Crystals of two elements: mean nearest-neighbour distance and maximum zone-centre phonon frequency without LO shift

The table lists the mean nearest-neighbour distance and maximum zone-centre phonon frequency without LO shift of 10 crystals of two elements, which we calculate with PBE+D3 in Quantum ESPRESSO 7.5.

```
crystal             mean nearest-neighbour distance (Å)  max. phonon at Γ, no LO shift (cm⁻¹)
Cu2O (Pn-3m)                                       1.85                                644.21
AlN (zinc blende)                                  1.90                                650.18
Na2O (Pn-3m)                                       2.17                                434.79
InN (rock salt)                                    2.33                                267.17
NaH (rock salt)                                    2.37                                546.42
AgCl (rock salt)                                   2.76                                104.34
InSb (zinc blende)                                 2.85                                170.07
LiI (rock salt)                                    2.97                                135.03
KCl (rock salt)                                    3.19                                120.01
BaIn2 (P4/nmm)                                     3.28                                124.59
```

A higher maximum zone-centre phonon frequency without LO shift tends to go with a smaller mean nearest-neighbour distance in this set. One exception involves LiI and AgCl. The maximum zone-centre phonon frequency without LO shift of LiI is higher (135.03 cm⁻¹ against 104.34 cm⁻¹), but its mean nearest-neighbour distance is larger (2.97 Å against 2.76 Å). Of all entries, AlN has the highest maximum zone-centre phonon frequency without LO shift, at 650.18 cm⁻¹, and AgCl has the lowest, at 104.34 cm⁻¹.